**Mean nearest-neighbour distance and elastic constant C12 for a set of crystals that contain aluminium**

Calculated mean nearest-neighbour distance and elastic constant C12 are given for 16 crystals that contain aluminium. The calculations used PET-OMAD-S+D3(BJ) and were run in UPET. Unlike the other columns, the mean atomic mass is obtained from the formula and not computed.

| crystal | mean nearest-neighbour distance (Å) | C12 (GPa) | mean atomic mass (u) |
|---|---|---|---|
| AlGeP (P3m1) | 2.35 | 53 | 43.5 |
| Al5As2P3 (I-4m2) | 2.37 | 37 | 37.8 |
| Sc2AlGa2N5 (R3m) | 2.12 | 126 | 32.6 |
| Al3In5P4N4 (P3m1) | 2.18 | 74 | 52.2 |
| AlB3P4 (P-43m) | 2.03 | 92 | 22.9 |
| YAl4N5 (I4/m) | 1.97 | 140 | 26.7 |
| GaAlN2 (P-4m2) | 1.90 | 64 | 31.2 |
| Al5AsP4 (I-4) | 2.36 | 56 | 33.4 |
| AlGaIn4P6 (P3m1) | 2.43 | 57 | 61.8 |
| Al4In3As4P3 (R3m) | 2.46 | 49 | 60.4 |
| Al2SbAs (P-4m2) | 2.50 | 26 | 62.7 |
| Sc6AlN7 (R-3m) | 2.18 | 111 | 28.2 |
| AlIn4As5 (R3m) | 2.55 | 43 | 86.1 |
| YAl2InN4 (R3m) | 2.16 | 141 | 39.2 |
| AlGa2As2P (P3m1) | 2.38 | 50 | 57.9 |
| Al7Sb2As5 (R3m) | 2.47 | 44 | 57.6 |

A higher elastic constant C12 mostly goes with a smaller mean nearest-neighbour distance in this set. A counterexample is YAl2InN4 against GaAlN2: its elastic constant C12 is higher (141 GPa against 64 GPa), but its mean nearest-neighbour distance of 2.16 Å is larger than the 1.90 Å of GaAlN2. At the upper end of the elastic constant C12 range is YAl2InN4 with 141 GPa. At the lower end is Al2SbAs with 26 GPa.